Volume per atom, density and density of states near the Fermi level of crystals that contain silicon

The table below lists the volume per atom, density and density of states near the Fermi level of 10 crystals that contain silicon, calculated with rVV10 in the unnamed plane-wave code. Keep in mind that the mean atomic mass comes straight from the formula, not from the calculations.

```
crystal,structure,volume per atom (Å³),density (g/cm³),mean atomic mass (u),DOS within 0.2 eV of the Fermi level (states/eV per atom)
HfPtSi2,Pmn2_1,15.930,11.199,107.4,0.315
ZrPtSi2,Pmn2_1,16.191,8.781,85.6,0.297
SiPb3C2,P3m1,21.543,8.655,112.3,0.345
TiPtSi2,Pmn2_1,14.825,8.376,74.8,0.453
CdCu2SiO4,P4mm,11.408,6.033,41.4,0.503
SiTe2,CdI2 type,28.655,5.472,94.4,0.525
Si2GeSnC2,P3m1,16.026,4.689,45.3,0.316
TiSi3SnC3,P3m1,13.662,4.358,35.9,0.348
SiSeBr2,C2/m,27.017,4.101,66.7,0.280
Si5GeC4,P3m1,13.271,3.267,26.1,0.180
```

The density mostly rises along with the mean atomic mass. SiTe2 and TiPtSi2 go against this: SiTe2 has a mean atomic mass of 94.4 u and TiPtSi2 one of 74.8 u, but the density is 5.472 g/cm³ for SiTe2 and 8.376 g/cm³ for TiPtSi2, so that of SiTe2 is lower. The atoms in SiTe2 are spread over more space than those in TiPtSi2, with 28.655 Å³ per atom against 14.825 Å³. That is why SiTe2 ends up less dense despite its heavier atoms, since density is mean atomic mass over volume per atom. In the series TiPtSi2 8.376 g/cm³, ZrPtSi2 8.781 g/cm³, HfPtSi2 11.199 g/cm³, only one element changes, moving down its group, and the density goes up at every step. Keep in mind that these calculations say nothing about whether each crystal can be made. Some are known only from calculations.